## Crystals of four elements, calculated minimum direct gaps

The table lists the minimum direct gaps of 13 crystals of four elements, calculated with revPBE in GPAW. The geometries used here come from a relaxation with PBEsol. The mean atomic mass is not a calculated result. It follows from the formula.

```
crystal,structure,minimum direct gap (eV),mean atomic mass (u)
TaGaPb2N4,P4mm,0.81,90.14
KLiTa2Se6,R3,0.46,88.18
Ba2TaGaN4,P4mm,0.79,72.67
NbSn2BiO6,Pmm2,1.89,63.53
Ga6SbAsP4,Pm,0.61,61.58
TaNbAg2O6,R3,1.76,58.56
ScCdSbS4,I-4,1.42,58.20
Ba2ZrTiO6,P4mm,2.52,50.97
BaSrZr2O6,I-42m,3.64,50.34
LiHgPO4,Pnma,1.86,43.21
Ca2TiSnO6,P4mm,2.67,34.27
VZn2AsO7,C2/m,2.50,33.51
MgTi2ZnO6,Cm,3.73,28.14
```

MgTi2ZnO6 has the largest minimum direct gap in the table, 3.73 eV, and KLiTa2Se6 the smallest, 0.46 eV. Crystals with a higher mean atomic mass mostly have a smaller minimum direct gap. An exception: the mean atomic mass of NbSn2BiO6 is higher than that of ScCdSbS4 (63.53 u against 58.20 u), but its minimum direct gap is larger (1.89 eV against 1.42 eV).